The lattice parameter c, mean nearest-neighbour distance and density of 6 crystals of space group C2 are given below. These values come from calculations with vdW-DF2 in SIESTA 5.4.2. The mean atomic mass is not a calculated result. It follows directly from the chemical formula.

| crystal | mean atomic mass (u) | c (Å) | mean nearest-neighbour distance (Å) | density (g/cm³) |
|---|---|---|---|---|
| Mg3Zn5O8 | 33 | 6.6803 | 1.9977 | 4.051 |
| Si2GeSnO8 | 31 | 7.2296 | 1.7097 | 3.431 |
| Ti2GeO6 | 29 | 5.9757 | 1.8190 | 2.842 |
| LaB3O6 | 27 | 6.5925 | 1.5067 | 3.880 |
| Si2GeO6 | 25 | 5.5643 | 1.6730 | 3.138 |
| ScB3O6 | 17 | 6.5760 | 1.4630 | 2.396 |

The largest mean nearest-neighbour distance in the table belongs to Mg3Zn5O8, at 1.9977 Å. The smallest belongs to ScB3O6, at 1.4630 Å. A tendency appears when we sort by the mean atomic mass. As the mean atomic mass becomes higher, the mean nearest-neighbour distance mostly becomes larger. An exception to the trend: Si2GeSnO8 has a higher mean atomic mass than Ti2GeO6 (31 u against 29 u), but a smaller mean nearest-neighbour distance (1.7097 Å against 1.8190 Å).